# Calculated change in volume per atom and distance to the site's neighbours for point defects in crystals that contain selenium

We calculated change in volume per atom and distance to the site's neighbours for 10 point defects in crystals that contain selenium with CHGNet 0.3.0 in the chgnet package, and the results are collected in the table below.

```
crystal,crystal structure,defect,change in volume (%),mean distance to neighbours (Å)
MgHg2Te2Se,P3m1,25% Ag,-2.082,2.7213
Cd4TeSe3,Pmm2,6.25% Al,-1.522,2.4007
Cd4SeS3,P3m1,25% P,-0.523,2.5182
Cd2SnSe3,P-3m1,"Sb-doped, cell of 24 atoms",-0.176,3.0163
CdSeO3,Pnma,4.17% N,0.160,1.7328
Ca4Te3Se,Pm-3m,"Pb-doped, cell of 32 atoms",0.857,3.2435
Cd2Hg3Te3Se2,Cm,"Sb-doped, cell of 30 atoms",0.921,2.7953
Zn4CdSe5,R3m,6.67% Sb,1.102,2.6093
Zn3CdSeS3,Pm,"Bi-doped, +1% biaxial strain in the (001) plane, cell of 32 atoms",1.560,2.6809
Cr4AlCuSe8,F-43m,6.25% I,2.277,2.7648
```

Of all the crystals listed, Pb-doped Ca4Te3Se has the largest distance to the site's neighbours (3.2435 Å) and CdSeO3 with 4.17% N the smallest (1.7328 Å). We could not find any clear link between distance to the site's neighbours and change in volume per atom in these results. Averaged over the 7 crystals that contain cadmium, the distance to the site's neighbours is 2.5362 Å. The others average 2.9099 Å.